# Computed mean nearest-neighbour distance and formation energy for crystals that contain indium

This memo covers 9 crystals that contain indium. Their mean nearest-neighbour distance and formation energy come from PBEsol calculations run in VASP and are given in the table that follows. The mean atomic mass is listed for reference only. It is taken from the formula and was not calculated.

```json
[
  {"crystal": "In4Te2SeS (Cm)", "mean nearest-neighbour distance (Å)": 2.775, "formation energy (eV/atom)": -0.322, "mean atomic mass (u)": 103.2},
  {"crystal": "InAuN2 (R-3m)", "mean nearest-neighbour distance (Å)": 2.311, "formation energy (eV/atom)": 0.913, "mean atomic mass (u)": 85.0},
  {"crystal": "Ga3In2Sb4As (Cm)", "mean nearest-neighbour distance (Å)": 2.610, "formation energy (eV/atom)": -0.119, "mean atomic mass (u)": 100.1},
  {"crystal": "GaIn3As4 (P3m1)", "mean nearest-neighbour distance (Å)": 2.567, "formation energy (eV/atom)": -0.192, "mean atomic mass (u)": 89.2},
  {"crystal": "SrIn3 (Cu3Au type)", "mean nearest-neighbour distance (Å)": 3.370, "formation energy (eV/atom)": -0.332, "mean atomic mass (u)": 108.0},
  {"crystal": "In4B4Sb5As3 (Pmm2)", "mean nearest-neighbour distance (Å)": 2.373, "formation energy (eV/atom)": 0.347, "mean atomic mass (u)": 83.5},
  {"crystal": "Eu2Al3In (R-3m)", "mean nearest-neighbour distance (Å)": 3.016, "formation energy (eV/atom)": -0.450, "mean atomic mass (u)": 83.3},
  {"crystal": "CaIn2 (cubic Laves)", "mean nearest-neighbour distance (Å)": 3.206, "formation energy (eV/atom)": -0.406, "mean atomic mass (u)": 89.9},
  {"crystal": "ScGaIn2Te6 (P-6m2)", "mean nearest-neighbour distance (Å)": 2.822, "formation energy (eV/atom)": -0.302, "mean atomic mass (u)": 111.0}
]
```

In most rows, a higher formation energy is paired with a smaller mean nearest-neighbour distance. Treat this as a tendency, not a rule. When SrIn3 and Eu2Al3In are compared, the tendency is reversed: SrIn3 has the higher formation energy, −0.332 eV/atom against −0.450 eV/atom, yet its mean nearest-neighbour distance is larger, 3.370 Å against 3.016 Å.